## Crystals of space group Amm2: maximum zone-centre phonon frequency without LO shift, lattice parameter b and density

This entry collects the maximum zone-centre phonon frequency without LO shift, lattice parameter b and density of 6 crystals of space group Amm2. The values are results of WC calculations performed with SIESTA.

```
crystal    max. phonon at Γ, no LO shift (cm⁻¹)  b (Å)  density (g/cm³)
Ga4SbP3                                     358  7.989            4.553
CaZn3O4                                     599  7.782            4.636
Ga4SbAs3                                    259  8.232            5.276
BaTi2SnO6                                   797  7.846            5.792
Zn3CdO4                                     593  7.793            5.845
HfTiPb2O6                                   738  5.741            9.163
```

The highest maximum zone-centre phonon frequency without LO shift in the table belongs to BaTi2SnO6 (797 cm⁻¹). The lowest is that of Ga4SbAs3 (259 cm⁻¹). A tendency is apparent: the maximum zone-centre phonon frequency without LO shift is mostly lower in those crystals where the lattice parameter b is larger. The tendency does not hold for BaTi2SnO6 and CaZn3O4. With a lattice parameter b of 7.846 Å, BaTi2SnO6 lies above CaZn3O4 at 7.782 Å, yet the maximum zone-centre phonon frequency without LO shift of BaTi2SnO6 is higher, with 797 cm⁻¹ against 599 cm⁻¹.